Here 7 point defects in crystals that contain aluminium are set side by side by their density of states near the Fermi level and maximum atomic spin moment. Every value was computed with LDA using GPAW.

```
crystal     crystal structure                               defect  DOS within 0.4 eV of the Fermi level (states/eV per atom)  max. spin moment of an atom (μB)
AlCu                     R-3m           Mn-doped, cell of 32 atoms                                                      0.356                              2.01
HfAl2W3C2                P3m1           Fe-doped, cell of 32 atoms                                                      0.454                              2.30
Al2CoCu                P4/mmm  Co-on-Al antisite, cell of 32 atoms                                                      0.524                              0.90
Mn2Al2GePb               P4mm                               25% Mo                                                      0.616                              2.18
MnAl                   P4/mmm                               25% Ga                                                      0.646                              2.06
Cr2AlC               P6_3/mmc                               25% Ni                                                      0.684                              0.72
Mn2AlAg                P4/mmm                               25% Cu                                                      0.780                              2.82
```

In this set of crystals, the maximum atomic spin moment does not appear to depend in any clear way on the density of states near the Fermi level. Among the 3 entries that contain manganese, the mean maximum atomic spin moment is 2.35 μB, while for the others it is 1.48 μB. The maximum atomic spin moment spans a range from 0.72 μB for Cr2AlC with 25% Ni up to 2.82 μB for Mn2AlAg with 25% Cu.